Minimum optical phonon frequency and Young's modulus calculated for crystals of space group P3m1

This table reports the minimum optical phonon frequency and Young's modulus of 10 crystals of space group P3m1, calculated with PET-OMAD-S using UPET 0.3.1. No calculation is involved in the mean atomic mass, which follows from the composition given by the formula.

| crystal | min. optical phonon at Γ (cm⁻¹) | mean atomic mass (u) | Young's modulus (GPa) |
|---|---|---|---|
| Si7Sn5 | 19.58 | 65.8 | 64.58 |
| Al2InBSb4 | 20.60 | 83.3 | 57.84 |
| ZnHgSeS | 22.03 | 94.3 | 55.35 |
| Ga2In4Sb5N | 22.51 | 101.8 | 35.85 |
| GaIn2SbP2 | 24.03 | 80.5 | 59.31 |
| Al3Ga5As5P3 | 29.98 | 56.1 | 96.98 |
| Al5InP3N3 | 46.88 | 32.1 | 118.61 |
| TiTaNb2C2 | 55.96 | 73.1 | 192.15 |
| Zr3Hf2TiN6 | 78.11 | 63.5 | 356.44 |
| WGeC2 | 84.13 | 70.1 | 183.68 |

The lowest Young's modulus is found for Ga2In4Sb5N (35.85 GPa), the highest Young's modulus for Zr3Hf2TiN6 (356.44 GPa). Crystals with a higher Young's modulus tend to have a higher minimum optical phonon frequency as well. An exception is Si7Sn5: its Young's modulus (64.58 GPa) is higher than that of Ga2In4Sb5N (35.85 GPa), yet its minimum optical phonon frequency, 19.58 cm⁻¹, is lower than that of Ga2In4Sb5N (22.51 cm⁻¹). The 3 crystals that contain antimony have a mean Young's modulus of 51.00 GPa, compared with 152.54 GPa for the rest.